Computed maximum shift of a host atom and defect formation energy, point defects in crystals that contain germanium

This table holds the maximum shift of a host atom and defect formation energy of 16 point defects in crystals that contain germanium, calculated with PET-OMAD-S in UPET.

<table>
<tr><th>crystal</th><th>crystal structure</th><th>defect</th><th>max. shift of a host atom (Å)</th><th>defect formation energy (eV)</th></tr>
<tr><td>Si2Ge3Sn</td><td>P3m1</td><td>Si-on-Ge antisite (next to 4 Si), cell of 24 atoms</td><td>0.040</td><td>0.05</td></tr>
<tr><td>NiPt3Si3Ge</td><td>Pm</td><td>Si-on-Ge antisite, cell of 32 atoms</td><td>0.078</td><td>-0.49</td></tr>
<tr><td>Si5GeSn2</td><td>Pm</td><td>Cu interstitial, cell of 33 atoms</td><td>0.083</td><td>1.17</td></tr>
<tr><td>Si7Ge3</td><td>Cm</td><td>Si interstitial, cell of 31 atoms</td><td>0.165</td><td>3.29</td></tr>
<tr><td>Si2GeN4</td><td>R3m</td><td>N vacancy (site 1 of 4), cell of 27 atoms</td><td>0.182</td><td>2.56</td></tr>
<tr><td>WSiGe</td><td>I4mm</td><td>N interstitial, cell of 28 atoms</td><td>0.197</td><td>2.03</td></tr>
<tr><td>Si2Ge3Pb</td><td>P3m1</td><td>Ge-on-Pb antisite, cell of 24 atoms</td><td>0.222</td><td>-0.85</td></tr>
<tr><td>ScAuGe</td><td>P6_3mc</td><td>Au vacancy, cell of 35 atoms</td><td>0.237</td><td>1.24</td></tr>
<tr><td>LaIr3Ge2</td><td>P6/mmm</td><td>La vacancy, cell of 35 atoms</td><td>0.251</td><td>4.35</td></tr>
<tr><td>Pd6Si2Ge</td><td>P3</td><td>Si vacancy (site 1 of 2), cell of 26 atoms</td><td>0.255</td><td>2.67</td></tr>
<tr><td>GeSb2Te4</td><td>R-3m</td><td>Ge vacancy, cell of 27 atoms</td><td>0.270</td><td>0.77</td></tr>
<tr><td>Si2GeC</td><td>P6_3mc</td><td>Si vacancy (4-fold site), cell of 31 atoms</td><td>0.410</td><td>0.02</td></tr>
<tr><td>Ge</td><td>P6_3/mmc</td><td>H interstitial, cell of 73 atoms</td><td>0.447</td><td>1.05</td></tr>
<tr><td>SiGe7</td><td>Pmm2</td><td>Ge vacancy (site 4 of 5), +3% biaxial strain in the (100) plane, cell of 31 atoms</td><td>0.500</td><td>2.92</td></tr>
<tr><td>Si3Ge2SnC2</td><td>P3m1</td><td>Ge vacancy (3-fold site), cell of 31 atoms</td><td>0.529</td><td>1.13</td></tr>
<tr><td>GeSn</td><td>P3m1</td><td>Sn vacancy (site 1 of 4), cell of 31 atoms</td><td>0.576</td><td>2.44</td></tr>
</table>

The maximum shift of a host atom and the defect formation energy do not appear to be related in any clear way here.

Defect energies are for neutral defects, with atoms exchanged with the pure elements.